**Results for crystals of space group P4_2/mmc: volume per atom and maximum zone-centre phonon frequency without LO shift**

The following table summarises the volume per atom and maximum zone-centre phonon frequency without LO shift obtained so far for 12 crystals of space group P4_2/mmc. Every value comes from a calculation with PET-MAD-S 1.6, run in UPET.

```
crystal  volume per atom (Å³)  max. phonon at Γ, no LO shift (cm⁻¹)
TaPtMo2                16.004                                260.22
NbPtMo2                16.084                                303.12
TiPtMo2                15.631                                370.70
KSrN                   26.067                                503.46
SrHgN                  21.483                                516.43
CuO                    10.683                                544.11
LiPbAs                 28.071                                544.84
SrInN                  21.492                                559.55
LiPbP                  26.172                                590.20
NiCu2O3                10.316                                635.03
LiPbN                  16.888                                730.20
ZrH                    13.158                               1438.50
```

Of all the entries, ZrH shows the highest maximum zone-centre phonon frequency without LO shift, namely 1438.50 cm⁻¹, and TaPtMo2 the lowest, namely 260.22 cm⁻¹. Knowing the maximum zone-centre phonon frequency without LO shift of a crystal in this table tells us little about its volume per atom.